Crystals of space group P4/mmm: formation energy, density and mean nearest-neighbour distance

The table that follows gathers 10 crystals of space group P4/mmm together with their formation energy, density and mean nearest-neighbour distance. The values are not measured but calculated, with SevenNet-l3i5 as implemented in SevenNet. The mean atomic mass is derived from the formula of each crystal and not from the calculations.

```json
[
  {"crystal": "InPt5As", "mean atomic mass (u)": 166.4, "formation energy (eV/atom)": -0.3598, "density (g/cm³)": 16.351, "mean nearest-neighbour distance (Å)": 2.641},
  {"crystal": "Sn2TeSe", "mean atomic mass (u)": 111.0, "formation energy (eV/atom)": -0.3346, "density (g/cm³)": 6.082, "mean nearest-neighbour distance (Å)": 3.115},
  {"crystal": "Sr2TiNbSe6", "mean atomic mass (u)": 79.0, "formation energy (eV/atom)": -1.2047, "density (g/cm³)": 4.964, "mean nearest-neighbour distance (Å)": 2.706},
  {"crystal": "ScAlAs2", "mean atomic mass (u)": 55.4, "formation energy (eV/atom)": -0.7199, "density (g/cm³)": 4.617, "mean nearest-neighbour distance (Å)": 2.701},
  {"crystal": "Al6WMo", "mean atomic mass (u)": 55.2, "formation energy (eV/atom)": -0.3060, "density (g/cm³)": 6.052, "mean nearest-neighbour distance (Å)": 2.695},
  {"crystal": "Al5Pt", "mean atomic mass (u)": 55.0, "formation energy (eV/atom)": -0.3463, "density (g/cm³)": 5.763, "mean nearest-neighbour distance (Å)": 2.752},
  {"crystal": "Al2CuRu", "mean atomic mass (u)": 54.6, "formation energy (eV/atom)": -0.5214, "density (g/cm³)": 6.647, "mean nearest-neighbour distance (Å)": 2.586},
  {"crystal": "BaZr2SnO6", "mean atomic mass (u)": 53.4, "formation energy (eV/atom)": -2.7404, "density (g/cm³)": 5.877, "mean nearest-neighbour distance (Å)": 2.282},
  {"crystal": "Sr3Ti2PbO9", "mean atomic mass (u)": 47.3, "formation energy (eV/atom)": -2.6015, "density (g/cm³)": 5.877, "mean nearest-neighbour distance (Å)": 2.147},
  {"crystal": "Sr2TiSnO6", "mean atomic mass (u)": 43.8, "formation energy (eV/atom)": -2.6572, "density (g/cm³)": 5.562, "mean nearest-neighbour distance (Å)": 2.147}
]
```

By and large, mean nearest-neighbour distance and mean atomic mass move in the same direction in this table. Consider Al5Pt and InPt5As. The mean nearest-neighbour distance is 2.752 Å for Al5Pt and 2.641 Å for InPt5As, so Al5Pt has the larger mean nearest-neighbour distance. Its mean atomic mass, however, is lower: 55.0 u, as against 166.4 u.